## Calculated density of states near the Fermi level and surface energy across films with (11-20) faces that contain platinum

The density of states near the Fermi level and surface energy of 9 films with (11-20) faces that contain platinum fill the table below. None of these numbers is measured. Quantum ESPRESSO 7.5 computes them all with PBE.

```
crystal          crystal structure   film  DOS within 0.2 eV of the Fermi level (states/eV per atom)  surface energy (J/m²)
PtSb(11-20)              NiAs type  4.2 Å                                                      0.368                   0.37
PdPtBiSb(11-20)               P3m1  6.4 Å                                                      0.533                   0.70
PtTe(11-20)                   R-3m  4.0 Å                                                      0.703                   0.75
Al3PtIr(11-20)                P3m1  6.3 Å                                                      0.449                   1.49
Al3NiPt(11-20)                P3m1  4.2 Å                                                      0.657                   1.51
CuPt(11-20)                WC type  6.8 Å                                                      0.777                   1.78
Cu2Pt(11-20)             CdI2 type  4.0 Å                                                      0.854                   1.79
CoPt(11-20)                   R-3m  5.4 Å                                                      1.309                   1.96
PtRh(11-20)                   R-3m  8.3 Å                                                      1.890                   2.10
```

No crystal here has a surface energy above that of PtRh(11-20), 2.10 J/m², and none falls below that of PtSb(11-20), 0.37 J/m². Crystals with a higher density of states near the Fermi level mostly have a higher surface energy as well. With a density of states near the Fermi level of 0.533 states/eV per atom, PdPtBiSb(11-20) outranks Al3PtIr(11-20) at 0.449 states/eV per atom. Its surface energy, however, comes out lower: 0.70 J/m² for PdPtBiSb(11-20) against 1.49 J/m² for Al3PtIr(11-20).